## Longitudinal speed of sound, shear modulus and transverse speed of sound in a set of elemental crystals

The table below gives the longitudinal speed of sound, shear modulus and transverse speed of sound of 13 elemental crystals, calculated with PET-OMat-S in UPET.

| crystal | longitudinal speed of sound (km/s) | shear modulus (GPa) | transverse speed of sound (km/s) |
|---|---|---|---|
| Mo (bcc) | 6.24 | 110.21 | 3.30 |
| Co (hcp) | 5.51 | 93.18 | 3.21 |
| Fe (bcc) | 5.33 | 81.40 | 3.16 |
| Hf (hcp) | 3.73 | 58.41 | 2.10 |
| Cu (fcc) | 4.85 | 48.92 | 2.34 |
| Cu (hcp) | 4.81 | 48.07 | 2.32 |
| Pt (fcc) | 3.88 | 46.08 | 1.49 |
| Ge (Cmcm) | 4.46 | 34.20 | 2.71 |
| Ag (hcp) | 3.46 | 24.65 | 1.57 |
| Mg (R-3m) | 5.48 | 17.63 | 3.15 |
| Au (P6_3/mmc) | 2.82 | 9.88 | 0.74 |
| Ca (fcc) | 4.22 | 8.40 | 2.30 |
| Rb (hcp) | 1.82 | 1.68 | 1.04 |

Of all entries, Rb shows the lowest shear modulus, 1.68 GPa, while Mo shows the highest, 110.21 GPa. Crystals with a higher transverse speed of sound tend to have a higher shear modulus as well. The trend does not hold for Mg and Hf. Although Mg has a higher transverse speed of sound (3.15 km/s versus 2.10 km/s), its shear modulus is lower, at 17.63 GPa compared with 58.41 GPa. A further case is Ca compared with Pt. Although Ca has the higher transverse speed of sound (2.30 km/s versus 1.49 km/s), its shear modulus is lower, at 8.40 GPa versus 46.08 GPa. A similar transverse speed of sound does not mean a similar shear modulus. For Fe and Mg, the transverse speed of sound is 3.16 km/s and 3.15 km/s, while the shear modulus is 81.40 GPa and 17.63 GPa.